**A table of effective electron mass and band gap for crystals of space group P3m1 that contain nitrogen**

The table below collects the effective electron mass and band gap of 6 crystals of space group P3m1 that contain nitrogen, all of them calculated with PBEsol in VASP.

```
crystal    electron mass (mₑ)  band gap (eV)
YGa3In2N6               0.105            0.6
Al7GaN8                 0.309            3.5
Al7BN8                  0.365            4.0
ScAl4InN6               0.366            1.6
ScAl3N4                 0.927            3.0
TiZnN2                  1.489            1.0
```

Of the crystals listed, Al7BN8 has the largest band gap, 4.0 eV, and YGa3In2N6 the smallest, at 0.6 eV. As far as this set of crystals is concerned, the band gap gives no clear indication of the effective electron mass.